# Summary of volume per atom and formation energy across crystals that contain titanium

You'll find 6 crystals that contain titanium listed below together with their volume per atom and formation energy, each calculated with SevenNet-0 using SevenNet 0.13.0.

```
crystal     structure  volume per atom (Å³)  formation energy (eV/atom)
Zr2Ti2VN5        R-3m                10.631                     -1.5117
Hf3Ti2N5         R-3m                10.870                     -1.7798
Ca2TiNbO6        Pmm2                12.764                     -2.9092
SrCaTiSnO6       P4mm                13.005                     -2.6587
Sr2ZrTiO6        I4/m                13.302                     -3.2158
Li4TiNb3        Im-3m                14.861                      0.5506
```

Of all the crystals here, Li4TiNb3 has the highest formation energy (0.5506 eV/atom) and Sr2ZrTiO6 the lowest (-3.2158 eV/atom). There is no obvious link between the volume per atom and the formation energy here. Split the table into the 3 crystals that contain oxygen and the rest, and the mean formation energy is -2.9279 eV/atom in the first group and -0.9136 eV/atom in the second.